Crystals of space group R3m that contain sulfur: maximum zone-centre phonon frequency without LO shift, minimum optical phonon frequency and formation energy

The table below covers 9 crystals of space group R3m that contain sulfur. The maximum zone-centre phonon frequency without LO shift, minimum optical phonon frequency and formation energy in it were calculated with PET-OMat-S, using UPET.

\begin{tabular}{lrrr}
\hline
crystal & max. phonon at Γ, no LO shift (cm⁻¹) & min. optical phonon at Γ (cm⁻¹) & formation energy (eV/atom) \\
\hline
Cd3Hg2SeS4 & 276.0 & 22.6 & -0.43 \\
Zn3CdHgS5 & 320.6 & 28.4 & -0.61 \\
BeHgS2 & 581.0 & 61.5 & -0.45 \\
InAuSeS & 202.1 & -53.2 & -0.19 \\
SnPbTeS & 160.9 & 28.7 & -0.40 \\
ZnCd7Te4S4 & 295.5 & 15.4 & -0.50 \\
Zn5Cd2Te6S & 288.2 & 19.6 & -0.46 \\
Cd4HgSe4S & 254.7 & 20.9 & -0.54 \\
Hg2Pb3Se2S3 & 204.8 & -113.9 & -0.30 \\
\hline
\end{tabular}

There's a tendency here in the other direction. Where the formation energy is higher, the maximum zone-centre phonon frequency without LO shift is usually lower. If you compare BeHgS2 with Cd4HgSe4S, it goes against the trend. BeHgS2 has the higher formation energy (-0.45 eV/atom against -0.54 eV/atom), and still its maximum zone-centre phonon frequency without LO shift (581.0 cm⁻¹) is higher than that of Cd4HgSe4S (254.7 cm⁻¹). Averaged over the 5 crystals that contain cadmium, the formation energy is -0.51 eV/atom, while the others come to -0.34 eV/atom. A quick word on the signs in this table. Negative phonon frequencies here represent imaginary frequencies, which tell us that the structure is not stable in the form we gave it.